The 9 films with (100) faces in the table were treated with PBEsol+D3(BJ) in GPAW 26.7.0, and their ionisation energy, electron affinity and minimum direct gap are given as calculated. All structures were first relaxed with PBEsol and then used for these calculations.

```
crystal         crystal structure    film  ionisation energy (eV)  electron affinity (eV)  minimum direct gap (eV)
GaIn2Sb3(100)               I-4m2   9.0 Å                    4.54                    4.05                    0.493
SnSiO4(100)                Pmn2_1   8.9 Å                    6.42                    5.88                    0.541
AlIn2SbP2(100)               Imm2   6.3 Å                    4.86                    4.70                    0.560
GaIn4P5(100)                 Imm2   8.2 Å                    5.27                    4.04                    1.226
ZnSiO3(100)                  C2/m  17.6 Å                    6.32                    4.83                    1.484
ZnCd2SeS2(100)               Imm2   8.1 Å                    5.93                    4.20                    1.722
AlGa2P3(100)                I-4m2   7.7 Å                    5.46                    4.24                    1.777
GeO2(100)                P4_12_12   5.0 Å                    8.42                    4.83                    3.647
SiO2(100)                  rutile   6.3 Å                    8.75                    4.05                    4.713
```

Crystals with a larger minimum direct gap tend to have a higher ionisation energy as well. One departure from this trend concerns AlGa2P3(100) and SnSiO4(100). Although the minimum direct gap of AlGa2P3(100) is larger (1.777 eV versus 0.541 eV), its ionisation energy is lower (5.46 eV versus 6.42 eV). Averaged over the 3 crystals that contain indium, the minimum direct gap is 0.760 eV, against 2.314 eV for the rest. At the top of the minimum direct gap scale stands SiO2(100) with 4.713 eV, at the bottom GaIn2Sb3(100) with 0.493 eV.